On the elastic constant C33, elastic constant C12 and volume per atom of crystals that contain tin

This table holds calculated elastic constant C33, elastic constant C12 and volume per atom for 9 crystals that contain tin, obtained with LDA in VASP 6.6.1. The mean atomic mass was not a calculated result but followed from the formula. Compared with measurements, LDA usually gives slightly smaller volumes and therefore slightly higher densities.

```
crystal             C33 (GPa)  C12 (GPa)  volume per atom (Å³)  mean atomic mass (u)
Mg2ZrSnO6 (P4/mmm)     350.91        178                  12.8                  35.5
MgZnSn2O6 (R3)         236.53        150                  11.1                  42.3
MgSnO3 (R-3)           244.69        138                  11.0                  38.2
TiSnPb2O6 (P4/mmm)     320.70        134                  12.5                  67.7
SnSiO4 (I-4m2)         299.26        126                  11.0                  35.1
MoSn2 (P6_222)         290.93         78                  18.8                 111.1
ZrTiSn2S2O4 (I4mm)      92.21         53                  16.3                  50.5
Sn4SeS7 (R3m)           93.63         25                  22.9                  64.9
Cs2SnPbI6 (P4/m)        51.45         20                  44.1                 135.3
```

Where the volume per atom was larger, the elastic constant C12 was usually lower. One exception was Mg2ZrSnO6: its volume per atom was larger than that of SnSiO4 (12.8 Å³ against 11.0 Å³), yet its elastic constant C12 was higher (178 GPa against 126 GPa).